Energy above the bulk and minimum direct gap of sheets that contain tin

PBE+D3(BJ) calculations performed in GPAW provide the energy above the bulk and minimum direct gap of the 13 sheets that contain tin collected here.

| crystal | form | energy above the bulk (J/m²) | minimum direct gap (eV) |
|---|---|---|---|
| ZnSn3O4 | single layer | 0.41 | 2.62 |
| ZnSn5O6 | single layer | 0.45 | 2.61 |
| SnPbBr6 | single layer | 0.19 | 1.84 |
| Pt2SnSe3S3 | single layer | 0.46 | 1.41 |
| SnP2S6 | 2 layers | 0.30 | 1.30 |
| Sn3SeS5 | 3 layers | 0.34 | 1.29 |
| ZrSn3S8 | single layer | 0.33 | 1.27 |
| Sn5SeS9 | single layer | 0.33 | 1.16 |
| PtSn2Se4S2 | 2 layers | 0.41 | 0.91 |
| ZrTiSn2S8 | 2 layers | 0.37 | 0.85 |
| HgSnSe2 | 4 layers | 0.52 | 0.85 |
| ZrSn2Se6 | 2 layers | 0.39 | 0.68 |
| GeSnSe3S | 2 layers | 0.38 | 0.41 |

With 2.62 eV, ZnSn3O4 has the largest minimum direct gap of all entries, whereas the minimum direct gap of GeSnSe3S, 0.41 eV, is the smallest. Within this set, the minimum direct gap gives no useful indication of the energy above the bulk. Separating the 7 crystals that contain selenium from the others gives mean minimum direct gaps of 0.96 eV and 1.75 eV, respectively.